Crystals of space group P4mm: mean nearest-neighbour distance, Young's modulus, maximum zone-centre phonon frequency without LO shift and elastic constant C13

For 20 crystals of space group P4mm, the mean nearest-neighbour distance, Young's modulus, maximum zone-centre phonon frequency without LO shift and elastic constant C13 shown below come from calculations with SevenNet-0, run in SevenNet.

<table>
<tr><th>crystal</th><th>mean nearest-neighbour distance (Å)</th><th>Young's modulus (GPa)</th><th>max. phonon at Γ, no LO shift (cm⁻¹)</th><th>C13 (GPa)</th></tr>
<tr><td>TiVCr2C2</td><td>1.95</td><td>189.3</td><td>836.2</td><td>224.68</td></tr>
<tr><td>ZnAl3FeNi3</td><td>2.47</td><td>137.1</td><td>332.4</td><td>156.07</td></tr>
<tr><td>HfTi2MoN4</td><td>2.11</td><td>228.3</td><td>556.2</td><td>145.24</td></tr>
<tr><td>MoTeO6</td><td>1.87</td><td>222.8</td><td>919.0</td><td>36.39</td></tr>
<tr><td>TiNbCr2C2</td><td>1.95</td><td>211.9</td><td>724.9</td><td>194.07</td></tr>
<tr><td>Mn3Fe3Ni2</td><td>2.41</td><td>244.5</td><td>326.5</td><td>241.03</td></tr>
<tr><td>Co2Cu4PdPt</td><td>2.53</td><td>123.6</td><td>236.4</td><td>131.19</td></tr>
<tr><td>EuZrS2F2</td><td>2.51</td><td>121.0</td><td>348.0</td><td>79.21</td></tr>
<tr><td>ZrHfCu6B</td><td>2.37</td><td>92.0</td><td>477.7</td><td>120.57</td></tr>
<tr><td>TiTaCr2C2</td><td>1.96</td><td>219.4</td><td>738.1</td><td>198.49</td></tr>
<tr><td>Al5Ni3CuRu</td><td>2.52</td><td>87.8</td><td>341.1</td><td>138.15</td></tr>
<tr><td>TiAlCoIr</td><td>2.55</td><td>142.6</td><td>351.4</td><td>193.15</td></tr>
<tr><td>Nb2Cr2CN</td><td>2.04</td><td>198.5</td><td>587.5</td><td>191.09</td></tr>
<tr><td>Al4NiRhIr2</td><td>2.58</td><td>97.4</td><td>403.2</td><td>161.48</td></tr>
<tr><td>HfTi3CN3</td><td>2.11</td><td>364.7</td><td>604.1</td><td>124.81</td></tr>
<tr><td>HfW2MoN2</td><td>2.14</td><td>223.2</td><td>673.4</td><td>220.24</td></tr>
<tr><td>ScTaMnCo</td><td>2.63</td><td>82.4</td><td>263.9</td><td>156.68</td></tr>
<tr><td>NbAlCoIr</td><td>2.54</td><td>124.6</td><td>323.7</td><td>271.91</td></tr>
<tr><td>Mn2Co3Ni3</td><td>2.49</td><td>126.0</td><td>227.8</td><td>82.37</td></tr>
<tr><td>Ba2TiPbO6</td><td>2.16</td><td>152.9</td><td>663.7</td><td>56.96</td></tr>
</table>

Looking at Young's modulus alone, HfTi3CN3 leads with 364.7 GPa, and ScTaMnCo trails with 82.4 GPa. As a rule, the Young's modulus falls as the mean nearest-neighbour distance rises in this table. Mn3Fe3Ni2 and TiVCr2C2 go against this tendency. Mn3Fe3Ni2 has the larger mean nearest-neighbour distance (2.41 Å against 1.95 Å), yet its Young's modulus is higher than that of TiVCr2C2: 244.5 GPa compared with 189.3 GPa. Also at odds with the tendency are TiAlCoIr and ZrHfCu6B. Of the two, TiAlCoIr has the larger mean nearest-neighbour distance, at 2.55 Å against 2.37 Å for ZrHfCu6B, and yet its Young's modulus of 142.6 GPa is higher than the 92.0 GPa of ZrHfCu6B. Although HfTi3CN3 and HfW2MoN2 share nearly the same mean nearest-neighbour distance (2.11 Å and 2.14 Å), they differ clearly in Young's modulus, with 364.7 GPa and 223.2 GPa.